Calculated values of distance to the site's neighbours and change in volume per atom are given below for 14 arsenic-doped crystals. All were obtained with PBEsol in VASP.

| crystal | crystal structure | defect | mean distance to neighbours (Å) | change in volume (%) |
|---|---|---|---|---|
| AlN | zinc blende | As-doped, cell of 32 atoms | 2.2576 | 5.36 |
| Si4PbC5 | P3m1 | As-doped, cell of 30 atoms | 2.2765 | 4.77 |
| SiC | R3m | As-doped, cell of 40 atoms | 2.2171 | 3.70 |
| InN | wurtzite | As-doped, cell of 36 atoms | 2.4959 | 3.44 |
| Cu2S | I4_1/amd | As-doped, cell of 24 atoms | 2.3424 | 1.96 |
| InPd5P | P4/mmm | As-doped, cell of 28 atoms | 2.4642 | 1.07 |
| CoSi2 | fluorite | As-doped, cell of 24 atoms | 2.3128 | 0.93 |
| MgS | P6_3mc | As-doped, cell of 48 atoms | 2.5871 | 0.83 |
| SrSi2 | CdI2 type | As-doped, cell of 27 atoms | 2.5042 | 0.55 |
| CaSi2 | R-3m | As-doped, cell of 48 atoms | 2.4679 | -0.10 |
| CdHgSeS | R3m | As-doped, cell of 28 atoms | 2.5636 | -0.22 |
| TiRuTe | half-Heusler | As-doped, cell of 24 atoms | 2.5752 | -1.24 |
| Al5In3Sb8 | Pm | As-doped, cell of 32 atoms | 2.5660 | -1.43 |
| Al3InSb4 | P-43m | As-doped, cell of 32 atoms | 2.5465 | -1.44 |

Crystals with a larger distance to the site's neighbours tend to have a smaller change in volume per atom, though not without exceptions. The tendency does not hold for As-doped MgS compared with As-doped Al3InSb4. With distance to the site's neighbours values of 2.5871 Å and 2.5465 Å, their changes in volume per atom are 0.83 % and -1.44 %, so the change in volume per atom of As-doped MgS is larger.

Although the distance to the site's neighbours is almost equal for As-doped InN and As-doped SrSi2 (2.4959 Å against 2.5042 Å), the change in volume per atom differs clearly, at 3.44 % and 0.55 %. For As-doped AlN, a change in volume per atom of 5.36 % is obtained, the largest in the table. The smallest, -1.44 %, is obtained for As-doped Al3InSb4.